# Density of states near the Fermi level, transverse speed of sound and shear modulus of crystals that contain palladium

All 12 crystals that contain palladium in the table were run with PBEsol in Quantum ESPRESSO, and the columns give density of states near the Fermi level, transverse speed of sound and shear modulus.

```
crystal     structure  DOS within 0.2 eV of the Fermi level (states/eV per atom)  transverse speed of sound (km/s)  shear modulus (GPa)
Cd3Pd      Cu3Au type                                                       0.30                              1.71                 30.0
HgPd3      Cu3Au type                                                       0.99                              1.73                 41.0
In2Pd    antifluorite                                                       0.38                              1.78                 27.6
YInPd2        Heusler                                                       0.50                              1.93                 34.4
LiIn2Pd       Heusler                                                       0.26                              1.98                 32.4
Pd3Pt      Cu3Au type                                                       1.88                              2.05                 61.0
SrPd2     cubic Laves                                                       0.49                              2.13                 38.5
LiPd             R-3m                                                       0.34                              2.32                 37.7
LiPd          WC type                                                       0.32                              2.37                 39.1
VPd2             Immm                                                       0.82                              2.96                 92.0
AlPd            P2_13                                                       0.25                              3.04                 71.9
VPd            P4/mmm                                                       0.92                              3.36                108.3
```

The highest transverse speed of sound in the table belongs to VPd at 3.36 km/s, and the lowest to Cd3Pd at 1.71 km/s. In general, a higher shear modulus comes with a higher transverse speed of sound in this table. Compare HgPd3 with LiIn2Pd: HgPd3 has the higher shear modulus, 41.0 GPa against 32.4 GPa, while its transverse speed of sound of 1.73 km/s is lower than the 1.98 km/s of LiIn2Pd. There is also a mismatch between Pd3Pt and LiPd (R-3m). With 61.0 GPa, Pd3Pt has a higher shear modulus than LiPd (R-3m) at 37.7 GPa, and still the transverse speed of sound of Pd3Pt, 2.05 km/s, is lower than the 2.32 km/s found for LiPd (R-3m).